For 10 crystals that contain indium, the mean nearest-neighbour distance and minimum optical phonon frequency were calculated with r2SCAN, using the unnamed code, and are collected in the following table. Unlike the other columns, the mean atomic mass follows from the formula and not from the calculations.

```
crystal            mean nearest-neighbour distance (Å)  mean atomic mass (u)  min. optical phonon at Γ (cm⁻¹)
AgInTe2 (I-42d)                                  2.803                119.47                            29.05
GaIn3Sb4 (Pmm2)                                  2.751                112.65                            39.67
In4BiSb3 (I4mm)                                  2.995                129.19                            33.08
InNiSn (I4/mmm)                                  2.700                 97.41                            65.18
In5SbAsP3 (R3m)                                  2.598                 86.37                            30.16
In2CuAsS2 (I-4m2)                                2.446                 72.04                            48.56
Ga5InN6 (R3)                                     1.962                 45.62                           125.56
GaInSb2 (C2/m)                                   2.915                107.02                            17.35
InNi2SbO6 (R3)                                   2.017                 45.00                           155.18
Li2GaInS4 (I-4)                                  2.346                 40.83                           102.24
```

The mean nearest-neighbour distance and the minimum optical phonon frequency broadly run in opposite directions: the crystals with a larger mean nearest-neighbour distance mostly have a lower minimum optical phonon frequency. Against this tendency, GaIn3Sb4 has a larger mean nearest-neighbour distance than In5SbAsP3 (2.751 Å against 2.598 Å) and still a higher minimum optical phonon frequency (39.67 cm⁻¹ against 30.16 cm⁻¹). The minimum optical phonon frequency ranges from 17.35 cm⁻¹ for GaInSb2 to 155.18 cm⁻¹ for InNi2SbO6. It cannot be concluded from these calculations that all of the crystals can be made. Some of them have so far existed only on paper.